The table lists the band gap, mean nearest-neighbour distance, electron affinity and ionisation energy of 10 sheets that contain selenium. All values were calculated with PBE+D3(BJ) in VASP.

```
crystal                         form  band gap (eV)  mean nearest-neighbour distance (Å)  electron affinity (eV)  ionisation energy (eV)
MoSe2        turned 180°, Se over Se          1.413                                2.530                     3.9                   5.281
GaSe            parallel, Se over Se          1.658                                2.461                     3.9                   5.573
Sc2CdSe4                single layer          1.306                                2.555                     4.1                   5.429
InSe            parallel, Se over Se          1.203                                2.661                     4.5                   5.731
BiSb3Te2Se4             single layer          0.889                                2.848                     4.6                   5.526
Sc4Te3Se3               single layer          0.537                                2.708                     4.9                   5.393
Re3Te2Se2Br                 2 layers          0.691                                2.571                     5.0                   5.720
Bi2Se3                      2 layers          0.493                                2.903                     5.1                   5.580
ZrHfSe4                     3 layers          0.264                                2.671                     5.2                   5.452
SnSe2           parallel, Se over Sn          0.471                                2.728                     5.5                   5.935
```

In mean nearest-neighbour distance, Bi2Se3 leads the table with 2.903 Å. GaSe comes last with 2.461 Å. Crystals with a larger band gap mostly have a smaller mean nearest-neighbour distance. BiSb3Te2Se4 and ZrHfSe4 break the tendency. With 0.889 eV, the band gap of BiSb3Te2Se4 is larger than the 0.264 eV of ZrHfSe4. Its mean nearest-neighbour distance, 2.848 Å, is larger than the 2.671 Å of ZrHfSe4.